### A table of formation energy, minimum direct gap, density and mean nearest-neighbour distance for crystals that contain aluminium

The table lists formation energy, minimum direct gap, density and mean nearest-neighbour distance for 9 crystals that contain aluminium. All values were obtained from vdW-DF-C09 calculations in SIESTA 5.4.2. No conclusion on whether these crystals can be made follows from the calculations, and some have never been made.

```
crystal     structure  formation energy (eV/atom)  minimum direct gap (eV)  density (g/cm³)  mean nearest-neighbour distance (Å)
AlIn3As2P2         Cm                     −0.2575                    0.555              4.7                                 2.50
AlPSe4            I-4                     −0.3613                    1.485              4.1                                 2.30
AlGa4P5           R3m                     −0.4214                    1.690              3.7                                 2.38
Al7InAs3P5         Cm                     −0.4991                    1.573              3.2                                 2.41
Al2TeSe        P6_3mc                     −0.5120                    1.295              3.9                                 2.57
Al6AsP5          P3m1                     −0.5711                    2.009              2.5                                 2.40
AlN          wurtzite                     −1.7220                    4.197              3.2                                 1.90
ScAlBi2O6          R3                     −2.3121                    1.707              7.4                                 2.05
AlBiO3            R3c                     −2.3457                    2.672              8.6                                 2.01
```

In general, minimum direct gap falls as formation energy rises in this set. This does not hold for AlGa4P5 and Al2TeSe: AlGa4P5 has the higher formation energy (−0.4214 eV/atom against −0.5120 eV/atom), but its minimum direct gap is larger (1.690 eV against 1.295 eV). Among all entries, AlIn3As2P2 has the highest formation energy at −0.2575 eV/atom, while AlBiO3 has the lowest at −2.3457 eV/atom. Among the 5 crystals that contain phosphorus, the mean formation energy is −0.4221 eV/atom. For all others it is −1.7229 eV/atom.